### Values of maximum gap near the Fermi level and maximum shift of a host atom in point defects in crystals that contain tantalum

The table lists the maximum gap near the Fermi level and maximum shift of a host atom of 14 point defects in crystals that contain tantalum, calculated with PBE in VASP.

| crystal | crystal structure | defect | max. gap near the Fermi level (eV) | max. shift of a host atom (Å) |
|---|---|---|---|---|
| TaNbV2O10 | Pm | V vacancy (4-fold site), cell of 27 atoms | 1.355 | 1.03 |
| LaTa2AlO8 | C2 | O vacancy (site 2 of 4), cell of 35 atoms | 2.472 | 0.92 |
| LuYTa2O8 | C2 | O interstitial, cell of 25 atoms | 3.579 | 0.56 |
| KTaO3 | cubic perovskite | K interstitial, cell of 41 atoms | 1.962 | 0.50 |
| LuTaO4 | C2/c | Ta vacancy, cell of 23 atoms | 3.309 | 0.33 |
| TaNbO5 | Cm | O vacancy (site 2 of 4), cell of 27 atoms | 2.099 | 0.26 |
| Ta2O5 | Pbam | O vacancy (site 1 of 3), cell of 27 atoms | 2.531 | 0.24 |
| LaScTa2O8 | Cm | O vacancy (site 6 of 8), cell of 23 atoms | 2.432 | 0.24 |
| YTaSi2O8 | I-4m2 | O vacancy (site 1 of 2), cell of 35 atoms | 1.778 | 0.17 |
| K2TaNbO6 | P4/mmm | H interstitial, cell of 31 atoms | 1.891 | 0.14 |
| NaLiTa2O6 | R3 | Li-on-Na antisite, cell of 40 atoms | 3.378 | 0.13 |
| Y2TaNbO8 | C2 | O vacancy (site 2 of 4), cell of 23 atoms | 2.453 | 0.09 |
| TaSbO5 | C2/m | Ta-on-Sb antisite, cell of 28 atoms | 2.047 | 0.06 |
| TaNbB2O8 | I-4m2 | Ta-on-Nb antisite, cell of 48 atoms | 2.937 | 0.00 |

No consistent trend connects the maximum gap near the Fermi level with the maximum shift of a host atom in this table.